# Shear modulus, elastic constant C13 and elastic constant C12 of crystals that contain neodymium

The table below gives shear modulus, elastic constant C13 and elastic constant C12 for 11 crystals that contain neodymium. All values were obtained from PET-OMat-S calculations carried out in UPET 0.3.1.

```
crystal             shear modulus (GPa)  C13 (GPa)  C12 (GPa)
NdAlO3 (R-3c)                     118.9      88.85      118.6
NdFeCuSi3 (P-6m2)                  64.4      75.62       88.7
NdFeAgSi3 (P-6m2)                  30.9      58.70       88.7
NdIrGe3 (I4mm)                     38.4      70.91       73.5
Nd2GaAu2Bi (P-6m2)                 31.6      43.58       67.7
LaNdH6 (R-3m)                      30.9      25.24       49.2
LiNd2AgSb4 (P-4m2)                 30.7      38.42       47.3
NdSn2Pb (P4/mmm)                   13.3      45.71       41.6
LiNd2AgBi4 (P-4m2)                 25.2      37.53       38.8
NdMo6Te8 (R-3)                     31.2      32.91       36.0
LaNdBi2 (R-3m)                     23.1      39.38       26.6
```

Of all entries, NdAlO3 shows the highest shear modulus and NdSn2Pb the lowest, at 118.9 GPa and 13.3 GPa respectively. Crystals with a higher shear modulus tend to have a higher elastic constant C12 as well, although the trend is not strict. NdMo6Te8 runs against this trend. Its shear modulus is higher than that of LiNd2AgSb4 (31.2 GPa against 30.7 GPa), yet its elastic constant C12 is lower (36.0 GPa against 47.3 GPa). Although the shear modulus of NdFeAgSi3 (30.9 GPa) is close to that of LiNd2AgSb4 (30.7 GPa), their elastic constants C12 differ clearly, at 88.7 GPa and 47.3 GPa.